The following elastic constant C12 and Young's modulus of 13 crystals of space group P3m1 come from calculations I ran in UPET 0.3.1 with PET-MAD-S 1.6.

| crystal | C12 (GPa) | Young's modulus (GPa) |
|---|---|---|
| NbSi4C5 | 101.39 | 320.4 |
| HfTa2SiC4 | 117.67 | 226.5 |
| Hg4TeS3 | 41.47 | 37.1 |
| Cd2HgTe2S | 32.24 | 36.8 |
| LaAlInN3 | 141.47 | 134.8 |
| AlGaAg2Te4 | 37.70 | 30.3 |
| HfTiVN3 | 140.31 | 360.9 |
| Ga2InB3N6 | 226.22 | 176.1 |
| Cd6Se5S | 39.95 | 44.0 |
| InCu2Pd2SnBi2 | 80.23 | 67.3 |
| AlWC2 | 159.84 | 123.8 |
| Cd8Te4Se3S | 34.99 | 34.7 |
| Al3CuPt | 71.47 | 200.1 |

The elastic constant C12 is highest for Ga2InB3N6 and lowest for Cd2HgTe2S. As a rule, a higher Young's modulus goes with a higher elastic constant C12 in this table, with some exceptions.

The tendency does not hold for NbSi4C5 and AlWC2. Although NbSi4C5 has the higher Young's modulus, 320.4 GPa compared with 123.8 GPa, its elastic constant C12 of 101.39 GPa is lower than the 159.84 GPa of AlWC2. I find a mean elastic constant C12 of 169.33 GPa for the 3 crystals that contain nitrogen and of 71.70 GPa for the remainder.